### Crystals that contain cobalt and their maximum atomic spin moment, density of states near the Fermi level and degree of spin polarisation near the Fermi level

For 6 crystals that contain cobalt, the maximum atomic spin moment, density of states near the Fermi level and degree of spin polarisation near the Fermi level were obtained from LDA calculations carried out with FLEUR MaX-R8.1, and the results are collected in the following table. The atomic positions and cell shapes had been optimized beforehand with PBEsol. The column for mean atomic mass follows from the formula of each crystal and does not depend on the calculations.

| crystal | structure | max. spin moment of an atom (μB) | DOS within 0.2 eV of the Fermi level (states/eV per atom) | degree of spin polarisation (%) | mean atomic mass (u) |
|---|---|---|---|---|---|
| CoNi | P4/mmm | 1.63 | 1.16 | 71.92 | 58.81 |
| CoPt | WC type | 1.86 | 1.02 | 63.13 | 127.01 |
| CoCu | P2/m | 1.48 | 0.95 | 60.15 | 61.24 |
| CoCu6Pt | P-6m2 | 1.33 | 0.85 | 58.33 | 79.41 |
| MnFe5Co4 | P4/mmm | 2.60 | 1.13 | 27.02 | 56.99 |
| Fe3Co | Pmma | 2.55 | 0.84 | 13.13 | 56.62 |

The extremes of the density of states near the Fermi level in this set are CoNi, at 1.16 states/eV per atom, and Fe3Co, at 0.84 states/eV per atom, the former being the highest and the latter the lowest. A higher density of states near the Fermi level is usually accompanied by a higher degree of spin polarisation near the Fermi level in this table. Not every crystal fits. MnFe5Co4 has a higher density of states near the Fermi level than CoCu (1.13 states/eV per atom against 0.95 states/eV per atom), but a lower degree of spin polarisation near the Fermi level (27.02 % against 60.15 %). CoCu6Pt and Fe3Co have nearly the same density of states near the Fermi level, 0.85 states/eV per atom and 0.84 states/eV per atom, yet their degrees of spin polarisation near the Fermi level differ clearly, at 58.33 % and 13.13 %.